## Computed band gap, mean nearest-neighbour distance and effective electron mass for a set of crystals that contain oxygen

Here the band gap, mean nearest-neighbour distance and effective electron mass of 9 crystals that contain oxygen are shown. Each value was calculated in the unnamed plane-wave code, with PBEsol as the method.

| crystal | band gap (eV) | mean nearest-neighbour distance (Å) | electron mass (mₑ) |
|---|---|---|---|
| Ni3SO6 (R3) | 0.32 | 1.787 | 3.5 |
| SrHfGa2O6 (Imm2) | 3.09 | 1.999 | 0.5 |
| LuSbO4 (I4_1/a) | 2.23 | 1.971 | 0.3 |
| CsAsH2O4 (P2_1/m) | 4.06 | 1.493 | 0.5 |
| Ca2PH3O6 (P-62m) | 1.36 | 1.404 | 0.5 |
| SnSiO3 (P2/c) | 2.26 | 1.738 | 0.4 |
| La2AlGaO6 (R-3) | 4.27 | 2.015 | 1.5 |
| Na4SnO4 (P-1) | 2.15 | 2.129 | 0.4 |
| Nb2Mn2O7 (C2/m) | 0.97 | 1.894 | 1.5 |

The mean nearest-neighbour distance ranges from 1.404 Å for Ca2PH3O6 to 2.129 Å for Na4SnO4. A clear link between mean nearest-neighbour distance and band gap is not apparent in this set of crystals.